**Computed ionisation energy, band gap and electron affinity of selected films with (110) faces**

For 6 films with (110) faces, the ionisation energy, band gap and electron affinity were calculated with SIESTA at the optB88-vdW level and are given in the table. All structures used here had previously been relaxed with r2SCAN.

```
crystal,crystal structure,film,ionisation energy (eV),band gap (eV),electron affinity (eV)
InSb(110),zinc blende,6.9 Å,4.61,0.301,4.308
ZnSnSb2(110),I-42d,4.4 Å,4.85,0.556,4.290
Al4CO4(110),Cmc2_1,9.6 Å,4.32,0.166,4.153
Ba2MgSO6(110),Fm-3m,5.5 Å,4.44,1.477,2.965
SiGe(110),zinc blende,"3.9 Å, H-capped",5.12,2.325,2.794
Rb2SiF6(110),Fm-3m,11.9 Å,8.12,6.929,1.191
```

There is a tendency for the band gap to be larger in crystals whose ionisation energy is higher. The trend is broken by InSb(110) and Ba2MgSO6(110). With 4.61 eV, InSb(110) has a higher ionisation energy than Ba2MgSO6(110) with 4.44 eV, but the band gap of InSb(110) (0.301 eV) is smaller than that of Ba2MgSO6(110) (1.477 eV). With 8.12 eV, Rb2SiF6(110) has the highest ionisation energy in the table, while Al4CO4(110) has the lowest, 4.32 eV.